## Minimum optical phonon frequency, density of states near the Fermi level and maximum zone-centre phonon frequency without LO shift of crystals that contain tin from calculation

The following table reports calculated minimum optical phonon frequency, density of states near the Fermi level and maximum zone-centre phonon frequency without LO shift for 8 crystals that contain tin, obtained with rev-vdW-DF2 in VASP. The mean atomic mass is included for reference and is fixed by the formula, independent of the calculations.

```
crystal  structure  min. optical phonon at Γ (cm⁻¹)  DOS within 0.2 eV of the Fermi level (states/eV per atom)  mean atomic mass (u)  max. phonon at Γ, no LO shift (cm⁻¹)
SnTe2    CdI2 type                              100                                                       0.58                124.64                                 138.7
ZnSnTe2       P4mm                               34                                                       0.41                109.82                                 162.3
PtSiSnC        R3m                               88                                                       0.31                 88.47                                 754.1
ZnSnSe2       P4mm                               42                                                       0.28                 85.51                                 190.4
SnS2      P6_3/mmc                             -102                                                       0.24                 60.94                                 340.0
MoSnS4       P-3m1                               34                                                       0.24                 57.15                                 374.9
SnPbNF        Pmm2                               52                                                       0.21                 89.73                                 467.5
CdSn3O4       P4mm                               20                                                       0.07                 66.57                                 511.4
```

For the majority of entries, a crystal whose minimum optical phonon frequency is higher than that of another also has a higher mean atomic mass. This trend is not without exceptions. PtSiSnC has a higher minimum optical phonon frequency than ZnSnTe2 (88 cm⁻¹ against 34 cm⁻¹), yet its mean atomic mass is lower (88.47 u against 109.82 u). The minimum optical phonon frequency ranges from -102 cm⁻¹ for SnS2 to 100 cm⁻¹ for SnTe2. In the table of phonon frequencies, negative entries denote imaginary frequencies, which indicate that the structure is not stable in this form.